Results for crystals that contain boron: elastic constant C13 and shear modulus

Using UPET 0.3.1 at the PET-MAD-S 1.6 level, the elastic constant C13 and shear modulus were computed for 16 crystals that contain boron, and the table below reports them. While the other values are calculated, the mean atomic mass is simply obtained from the chemical formula.

```
crystal            C13 (GPa)  shear modulus (GPa)  mean atomic mass (u)
W4BO (I-4m2)          223.49                  100                 127.0
Ga3In2BSb6 (P3m1)      27.84                   26                  98.3
WMoSiB (P3m1)         188.00                  138                  79.7
ZrHfB2 (P4/mmm)        77.12                   95                  72.8
TaB2 (P6/mmm)         158.83                  200                  67.5
TiWBC (R3m)           155.70                  161                  63.6
Al3B3Sb5P (P3m1)       39.30                   45                  62.8
Al5B2As5P2 (R3m)       41.06                   52                  42.4
NbB2 (P6/mmm)         127.56                  161                  38.2
Al2GaB2P5 (R3m)        47.74                   67                  30.0
AlIn2B5N8 (P3m1)      127.52                  107                  26.4
InB3N4 (P3m1)         192.01                  141                  25.4
AlB4P5 (R3m)           62.26                  107                  22.5
Mg2VBO6 (R3)           49.07                   75                  20.6
Na2AlBC2 (P-6m2)        0.44                   38                  18.0
B2PN (P3m1)            79.79                  162                  16.7
```

The highest elastic constant C13 in this set belongs to W4BO (223.49 GPa), and the lowest elastic constant C13 belongs to Na2AlBC2 (0.44 GPa). As a broad tendency, the crystals with a higher shear modulus are also the ones with a higher elastic constant C13, though not in every case. The tendency does not hold for B2PN and W4BO. Here the crystal with the higher shear modulus is B2PN (162 GPa against 100 GPa), but the elastic constant C13 of B2PN (79.79 GPa) is lower than that of W4BO (223.49 GPa).